We consider here 10 crystals that contain iron, whose Fermi velocity, degree of spin polarisation near the Fermi level, density and maximum atomic spin moment were computed with r2SCAN+rVV10 in VASP and are listed in the table that follows.

| crystal | mean Fermi velocity (×10⁵ m/s) | degree of spin polarisation (%) | density (g/cm³) | max. spin moment of an atom (μB) |
|---|---|---|---|---|
| MnFePt2 (I-4m2) | 4.66 | 39.25 | 14.599 | 3.93 |
| FeS (rock salt) | 2.18 | 91.40 | 4.729 | 3.61 |
| FeBr2 (CdI2 type) | 1.54 | 100.00 | 4.875 | 3.58 |
| FePd3 (Cu3Au type) | 3.69 | 50.82 | 10.921 | 3.51 |
| ZnFeSe2 (P-4m2) | 2.35 | 99.92 | 5.222 | 3.42 |
| FePd (CsCl type) | 3.48 | 72.86 | 9.684 | 3.32 |
| FeNi2Pt (Pmmm) | 3.53 | 58.49 | 12.580 | 3.16 |
| FeNi (CsCl type) | 3.18 | 78.00 | 8.390 | 3.07 |
| Fe2CoPd (P3m1) | 3.79 | 54.91 | 9.104 | 3.03 |
| FeNi3 (R-3m) | 3.43 | 70.38 | 8.941 | 2.84 |

The density ranges from 4.729 g/cm³ for FeS to 14.599 g/cm³ for MnFePt2. In most cases, the crystal with the higher density of a given pair is also the one with the higher Fermi velocity. Compare FeNi2Pt with Fe2CoPd: the density is higher for FeNi2Pt (12.580 g/cm³, against 9.104 g/cm³), whereas the Fermi velocity is lower (3.53 ×10⁵ m/s, against 3.79 ×10⁵ m/s).